Results: mean nearest-neighbour distance, formation energy and density of crystals of four elements

For 14 crystals of four elements, the mean nearest-neighbour distance, formation energy and density were computed with r2SCAN using the unnamed plane-wave code, and the results are collected in the following table.

| crystal | mean nearest-neighbour distance (Å) | formation energy (eV/atom) | density (g/cm³) |
|---|---|---|---|
| NaMgAlO3 (C2/c) | 1.8784 | -2.51 | 2.99 |
| Zn3CdHg2O6 (Cm) | 2.0528 | -1.08 | 8.69 |
| Sr2CdWO6 (I4/m) | 2.0821 | -2.62 | 6.91 |
| YSc4AlN6 (C2) | 2.1995 | -1.90 | 4.57 |
| SrCaHf2O6 (P4/mmm) | 2.2190 | -3.55 | 6.99 |
| Hf2TiC2N (P3m1) | 2.2320 | -1.39 | 10.66 |
| BaSrZr2O6 (Amm2) | 2.2358 | -3.57 | 5.74 |
| Nb6SiC2O3 (C2) | 2.2523 | -1.03 | 7.46 |
| Al4CoNi2Cu (Pmmm) | 2.4745 | -0.52 | 6.07 |
| AlInTlAs3 (Cm) | 2.5289 | -0.31 | 5.84 |
| AlGa2Sb2As (C222_1) | 2.5399 | -0.32 | 5.01 |
| GaIn7Sb7As (Cm) | 2.7465 | -0.25 | 5.58 |
| Pb6Te3Se2S (Pmm2) | 3.0699 | -0.57 | 7.88 |
| Ba4MgCdSn2 (R-3m) | 3.6544 | -0.54 | 4.98 |

The lowest density was calculated for NaMgAlO3, 2.99 g/cm³, whereas Hf2TiC2N reaches the highest density in the set, 10.66 g/cm³. Within this set, the formation energy cannot be inferred from the density in any clear way.